## Calculated mean nearest-neighbour distance and surface energy of films with (10-10) faces

Below, 13 films with (10-10) faces are compared by their mean nearest-neighbour distance and surface energy, each calculated with PET-OMAD-S as implemented in UPET.

| crystal | crystal structure | film | mean nearest-neighbour distance (Å) | surface energy (J/m²) |
|---|---|---|---|---|
| Cd2SeS(10-10) | P6_3mc | 3.7 Å | 2.47 | 0.30 |
| CdSe(10-10) | wurtzite | 18.6 Å | 2.60 | 0.30 |
| MgTe(10-10) | P6_422 | 6.5 Å | 2.70 | 0.37 |
| NiAs(10-10) | NiAs type | 12.7 Å | 2.38 | 0.91 |
| MgO(10-10) | wurtzite | 11.4 Å | 1.94 | 1.40 |
| TiSiC2(10-10) | P6_3mc | 11.1 Å | 1.88 | 1.70 |
| TiPdGe(10-10) | P-62m | 7.6 Å | 2.53 | 1.72 |
| Hf(10-10) | hcp | 10.9 Å | 3.06 | 1.78 |
| Hf2S(10-10) | P6_3/mmc | 8.7 Å | 2.54 | 1.97 |
| TiWC2(10-10) | R-3m | 3.5 Å | 2.04 | 2.90 |
| Mn3Ir(10-10) | P6_3/mmc | 8.8 Å | 2.38 | 2.99 |
| Ru(10-10) | hcp | 11.7 Å | 2.61 | 3.19 |
| W2Mo(10-10) | CdI2 type | 11.6 Å | 2.62 | 3.62 |

For these crystals, the mean nearest-neighbour distance and the surface energy appear to vary independently of each other. With a mean nearest-neighbour distance of 2.60 Å for CdSe(10-10) and 2.62 Å for W2Mo(10-10), the two are almost alike in this respect, but their surface energy is quite different: 0.30 J/m² against 3.62 J/m². The mean nearest-neighbour distance spans from 1.88 Å for TiSiC2(10-10) up to 3.06 Å for Hf(10-10).